This table covers 10 crystals that contain oxygen. Listed are density, formation energy and effective electron mass, calculated at the PBE level with CP2K. Calculations like these say nothing about whether every crystal here can be made, and some are known only on paper.

```
crystal,structure,density (g/cm³),formation energy (eV/atom),electron mass (mₑ)
GaCuSi2O6,C2/c,3.367,-2.038,0.6
La2SiGeO7,Cm,4.718,-2.778,0.5
Al2GaInO6,P-6m2,4.895,-1.932,0.2
Y2ScAlO6,P4/mmm,4.954,-3.094,0.5
Au2AsPO8,C2,5.436,-1.006,3.1
AlInGeSnO6,R3,5.841,-1.676,1.1
KLaSn2O6,Amm2,6.004,-1.929,0.2
ZrSiGePbO8,P2,6.524,-1.905,0.3
LuInO3,R32,8.152,-2.480,0.3
HfSnO4,R-3m,8.870,-2.373,0.3
```

Au2AsPO8 has the highest formation energy, -1.006 eV/atom, and Y2ScAlO6 the lowest, -3.094 eV/atom. In this table, formation energy and effective electron mass show no clear relation.